# Debye temperature, shear modulus, volume per atom and minimum optical phonon frequency for a set of crystals of space group Pm

For each of 7 crystals of space group Pm the table gives Debye temperature, shear modulus, volume per atom and minimum optical phonon frequency from PET-OMAD-S calculations run in UPET.

| crystal | elastic Debye temperature (K) | shear modulus (GPa) | volume per atom (Å³) | min. optical phonon at Γ (cm⁻¹) |
|---|---|---|---|---|
| ZrTi2NbSi8 | 596 | 93.47 | 14.7 | 142 |
| Si3Ge3Sn2 | 301 | 31.75 | 24.4 | 33 |
| AlGa4In3As8 | 275 | 30.10 | 24.7 | 33 |
| Ga3In2Sb3N8 | 293 | 29.46 | 14.8 | 60 |
| In4As3P | 240 | 25.61 | 27.5 | 40 |
| NaLaAl2As2 | 243 | 18.72 | 23.9 | 80 |
| Cd6Te3Se2S | 169 | 14.14 | 30.4 | 24 |

No crystal in the table exceeds ZrTi2NbSi8 in Debye temperature (596 K), and none falls below Cd6Te3Se2S (169 K). Sorting by shear modulus roughly sorts by Debye temperature as well, with higher Debye temperatures mostly among crystals of higher shear modulus. Not every pair fits. Although the shear modulus of AlGa4In3As8 is higher than that of Ga3In2Sb3N8 (30.10 GPa, 29.46 GPa), its Debye temperature, 275 K, is lower than the 293 K of Ga3In2Sb3N8.